# Calculated lattice parameter a, formation energy and Debye temperature for crystals of space group Fm-3m that contain fluorine

We calculated lattice parameter a, formation energy and Debye temperature for 11 crystals of space group Fm-3m that contain fluorine. The method was PET-MAD-S 1.6, and the program was UPET 0.3.1.

```
crystal	a (Å)	formation energy (eV/atom)	elastic Debye temperature (K)
Cs2SeBrF6	9.673	-2.0701	116.9
In2SnF6	8.660	-2.3224	164.5
Cs2CdPbF6	9.285	-2.7422	237.2
Cs2SnF6	9.151	-3.0141	243.2
RbKCd2F6	8.784	-2.7209	310.6
Cs2MgZnF6	8.406	-3.1246	352.3
Mg2CuAuF6	7.791	-2.4689	374.3
K2CaMgF6	8.370	-3.6622	448.8
CaSiF6	7.875	-3.7731	453.7
CsKMg2F6	8.195	-3.5212	470.5
K2MgZnF6	8.017	-3.2320	499.7
```

Sorting by the Debye temperature roughly sorts the crystals by the formation energy in reverse. The tendency does not hold for Mg2CuAuF6 and Cs2SnF6. Mg2CuAuF6 has a higher Debye temperature (374.3 K vs. 243.2 K). Its formation energy is nonetheless higher (-2.4689 eV/atom vs. -3.0141 eV/atom). The formation energy ranges from -3.7731 eV/atom for CaSiF6 to -2.0701 eV/atom for Cs2SeBrF6.